The table lists the density of states near the Fermi level, mean nearest-neighbour distance, formation energy and density of 11 crystals that contain vanadium, calculated with PBE in CP2K.

```
crystal           DOS within 0.2 eV of the Fermi level (states/eV per atom)  mean nearest-neighbour distance (Å)  formation energy (eV/atom)  density (g/cm³)
Zr2NbV2Re (C2/m)                                                      1.157                               2.7847                       -0.17            8.742
ZrVMoSi6 (P2)                                                         0.369                               2.5370                       -0.44            5.234
Ta2VSi6 (C222)                                                        0.416                               2.5349                       -0.44            7.602
TaVMoSi6 (P2)                                                         0.395                               2.5178                       -0.47            6.692
TaNb2VN4 (R3m)                                                        0.601                               2.1563                       -1.01            9.491
VGeSnC (Pmm2)                                                         0.632                               2.1476                        0.58            5.441
TiVC2 (P-6m2)                                                         0.496                               2.1032                       -0.58            5.313
HfVO4 (R-3m)                                                          0.495                               2.0879                       -2.74            8.197
VAlB4 (Pmmm)                                                          0.323                               1.9257                       -0.36            4.147
V2O5 (Cmmm)                                                           0.194                               1.8186                       -2.09            3.705
TiV3O6 (R3m)                                                          0.395                               1.7724                       -2.12            2.470
```

On the whole, the density of states near the Fermi level and the density rose together: crystals whose density of states near the Fermi level was higher mostly also had a higher density. For VGeSnC and HfVO4, the relation was reversed: VGeSnC had the higher density of states near the Fermi level (0.632 states/eV per atom, compared with 0.495 states/eV per atom), yet its density (5.441 g/cm³) was lower than that of HfVO4 (8.197 g/cm³). For the 3 crystals that contain tantalum, the density averaged 7.928 g/cm³. The other crystals averaged 5.406 g/cm³.